Computed mean nearest-neighbour distance, surface energy and work function of films that contain palladium

All values in the table below are results of calculations with PBEsol in the unnamed plane-wave code. They give the mean nearest-neighbour distance, surface energy and work function of 15 films that contain palladium.

| crystal | crystal structure | film | mean nearest-neighbour distance (Å) | surface energy (J/m²) | work function (eV) |
|---|---|---|---|---|---|
| LiMnPd2(110) | Heusler | 4.3 Å | 2.60 | 1.424 | 4.2 |
| PdPt(101) | P4/mmm | 9.0 Å | 2.72 | 1.769 | 5.6 |
| Ni2Pd3PtSi3(010) | Amm2 | 15.8 Å | 2.34 | 2.144 | 4.8 |
| NiPdSiGe(010) | Pmc2_1 | 5.9 Å | 2.34 | 1.827 | 4.3 |
| AuPd(110) | P4/mmm | 12.0 Å | 2.79 | 1.617 | 5.4 |
| PdTe2(11-20) | CdI2 type | 8.1 Å | 2.64 | 0.747 | 4.7 |
| PdGe(010) | Pnma | 7.2 Å | 2.45 | 1.366 | 4.6 |
| Pd4Mo(10-11) | R-3m | 9.5 Å | 2.66 | 2.124 | 4.8 |
| AlPd8(001) | I4/mmm | 5.8 Å | 2.65 | 1.946 | 5.1 |
| PdAsSe(110) | P2_13 | 4.3 Å | 2.42 | 0.780 | 4.9 |
| BaZnPdSb2(110) | P4/nmm | 4.8 Å | 2.79 | 0.707 | 3.5 |
| Pd3P(010) | Pnma | 7.4 Å | 2.28 | 1.492 | 4.8 |
| NiPdGe2(100) | Pmn2_1 | 8.8 Å | 2.37 | 1.513 | 4.7 |
| PdSe2(100) | Pa-3 | 15.8 Å | 2.46 | 0.371 | 4.9 |
| CoPdSi2(001) | P2_1 | 13.8 Å | 2.33 | 1.464 | 4.9 |

Within this table, the mean nearest-neighbour distance and the work function show no clear relation.